For 11 crystals that contain carbon the calculated volume per atom, formation energy and density are given below. The calculations used MACE-MPA-0 and were run in MACE. The mean atomic mass is not a calculated result. It follows directly from the formula.

| crystal | structure | mean atomic mass (u) | volume per atom (Å³) | formation energy (eV/atom) | density (g/cm³) |
|---|---|---|---|---|---|
| Ti3V2CN4 | R-3m | 31 | 9.376 | -1.340 | 5.6 |
| Ti3WC4 | Pm-3m | 47 | 10.143 | -0.709 | 7.7 |
| Ti4WC5 | R-3m | 44 | 10.192 | -0.722 | 7.1 |
| Hf3W3C5 | Cm | 104 | 12.193 | -0.561 | 14.2 |
| Ta3Mo3C4 | P3m1 | 88 | 12.254 | -0.311 | 11.9 |
| Si3Sn4C9 | P3m1 | 42 | 13.394 | 0.902 | 5.2 |
| Si3GeSnC3 | R3m | 39 | 14.219 | 0.245 | 4.5 |
| Ge2C | P3m1 | 52 | 15.216 | 0.473 | 5.7 |
| Zr3C2 | R-3m | 60 | 15.708 | -0.759 | 6.3 |
| In2CS | R3m | 68 | 21.286 | 0.292 | 5.3 |
| Si2Ge3Pb2C | Pmm2 | 88 | 22.758 | 0.348 | 6.4 |

Hf3W3C5 has the highest density here, at 14.2 g/cm³, and Si3GeSnC3 the lowest, at 4.5 g/cm³. On the whole, the density rises with the mean atomic mass: where the mean atomic mass is higher, the density is mostly higher too. In2CS and Ti4WC5 go against this tendency. In2CS has the higher mean atomic mass (68 u against 44 u), yet its density is lower (5.3 g/cm³ against 7.1 g/cm³). Although In2CS has heavier atoms than Ti4WC5, its density is lower. This comes entirely from the volume per atom, which is 21.286 Å³ for In2CS and 10.192 Å³ for Ti4WC5. Density is mean atomic mass divided by that volume, so the extra room more than offsets the extra mass.